Crystals of two elements, calculated volume per atom and density

This table holds calculated volume per atom and density for 8 crystals of two elements. The calculations used PBE and were run in VASP. Unlike the other columns, the mean atomic mass follows directly from the formula.

```json
[
  {"crystal": "BiP", "structure": "wurtzite", "volume per atom (Å³)": 32.04, "density (g/cm³)": 6.2, "mean atomic mass (u)": 120.0},
  {"crystal": "PtB3", "structure": "P-3m1", "volume per atom (Å³)": 8.64, "density (g/cm³)": 10.9, "mean atomic mass (u)": 56.9},
  {"crystal": "PtAs", "structure": "Fd-3m", "volume per atom (Å³)": 16.97, "density (g/cm³)": 13.2, "mean atomic mass (u)": 135.0},
  {"crystal": "KI6", "structure": "P6/mmm", "volume per atom (Å³)": 49.12, "density (g/cm³)": 3.9, "mean atomic mass (u)": 114.4},
  {"crystal": "RbAs2", "structure": "Cmcm", "volume per atom (Å³)": 69.79, "density (g/cm³)": 1.9, "mean atomic mass (u)": 78.4},
  {"crystal": "SbAs", "structure": "R3m", "volume per atom (Å³)": 26.78, "density (g/cm³)": 6.1, "mean atomic mass (u)": 98.3},
  {"crystal": "Zn2S", "structure": "P4/nmm", "volume per atom (Å³)": 18.20, "density (g/cm³)": 5.0, "mean atomic mass (u)": 54.3},
  {"crystal": "TaF", "structure": "rock salt", "volume per atom (Å³)": 13.84, "density (g/cm³)": 12.0, "mean atomic mass (u)": 100.0}
]
```

Crystals with a higher density mostly have a smaller volume per atom. An exception: BiP has a higher density than Zn2S (6.2 g/cm³ against 5.0 g/cm³), yet its volume per atom of 32.04 Å³ is larger than the 18.20 Å³ of Zn2S.

BiP is denser than Zn2S even though its volume per atom is larger. This is because its atoms are heavier on average, at 120.0 u against 54.3 u. Another case is PtAs compared with PtB3. PtAs has the higher density of the two, 13.2 g/cm³, while PtB3 has 10.9 g/cm³. However, the volume per atom of PtAs is 16.97 Å³, which is larger than the value for PtB3, 8.64 Å³. Heavier atoms make PtAs the denser of the two. Its mean atomic mass is 135.0 u, while that of PtB3 is 56.9 u. This more than makes up for the larger volume per atom of PtAs. Of all crystals listed, PtAs has the highest density (13.2 g/cm³) and RbAs2 the lowest (1.9 g/cm³). PBE tends to overestimate volumes slightly. As a result, densities come out slightly low.